# Films with (001) faces: minimum direct gap, electron affinity and ionisation energy

Each row is one of 12 films with (001) faces. The columns hold minimum direct gap, electron affinity and ionisation energy. The values come from r2SCAN calculations run in the unnamed plane-wave code.

```
crystal        crystal structure              film  minimum direct gap (eV)  electron affinity (eV)  ionisation energy (eV)
Ag2SeO4(001)                Fddd             6.3 Å                     1.57                    5.29                     6.9
Th2CeO6(001)                Immm            11.7 Å                     1.98                    2.67                     4.7
Si(001)                     Ia-3  10.0 Å, H-capped                     0.66                    3.80                     4.4
LaBiO4(001)                 C2/c             4.1 Å                     1.64                    4.48                     6.1
SiGe(001)                   C2/c   4.8 Å, H-capped                     2.22                    2.92                     5.1
TaInO4(001)                 P2/c            10.4 Å                     3.33                    3.69                     7.0
PbS(001)               rock salt             6.0 Å                     2.11                    2.55                     4.7
Pb2TeSe(001)                C2/m             7.3 Å                     0.61                    3.74                     4.2
SrHfO3(001)                 Pnma             8.6 Å                     4.08                    1.92                     6.0
Na2Be2O3(001)             P2_1/c            12.3 Å                     3.66                    1.19                     4.8
NbGaO4(001)                 P2/c             4.9 Å                     3.08                    4.24                     7.3
GaInO3(001)                 C2/m             5.9 Å                     1.26                    5.62                     6.9
```

The minimum direct gap ranges from 0.61 eV for Pb2TeSe(001) to 4.08 eV for SrHfO3(001). Crystals with a larger minimum direct gap mostly have a smaller electron affinity. Ag2SeO4(001) and Pb2TeSe(001) are one exception to this. The minimum direct gap of Ag2SeO4(001) is larger (1.57 eV against 0.61 eV). Its electron affinity is larger (5.29 eV against 3.74 eV). A further case runs against the tendency. For TaInO4(001), the minimum direct gap is 3.33 eV, and for PbS(001) it is 2.11 eV. The electron affinity of TaInO4(001) is larger, at 3.69 eV compared to 2.55 eV for PbS(001).